Screening crystals of space group R-3m by Young's modulus and linear thermal expansion coefficient at 300 K

The table below lists the Young's modulus and linear thermal expansion coefficient at 300 K of 8 crystals of space group R-3m, calculated with PET-OMAD-S in UPET 0.3.1.

```
crystal    Young's modulus (GPa)  linear thermal expansion at 300 K (×10⁻⁶/K)
K3Cu3P2                     32.0                                         36.6
KTlO2                       87.4                                         17.5
CaGe2                       93.2                                         12.9
CoPdO2                     229.5                                          5.9
ScAlIn2N4                  275.5                                         10.0
Ta2AlB6                    396.7                                          7.5
ZrHf2B6                    477.5                                          4.9
HfV2B6                     512.3                                          6.3
```

In this set, a higher Young's modulus generally comes with a smaller linear thermal expansion coefficient at 300 K, although the relation is not strict. The rule does not hold for every pair. Although Ta2AlB6 has the higher Young's modulus (396.7 GPa, compared with 229.5 GPa for CoPdO2), its linear thermal expansion coefficient at 300 K of 7.5 ×10⁻⁶/K is larger than the 5.9 ×10⁻⁶/K of CoPdO2. Averaged over the 3 crystals that contain boron, the Young's modulus is 462.2 GPa. For the remaining crystals the mean is 143.5 GPa.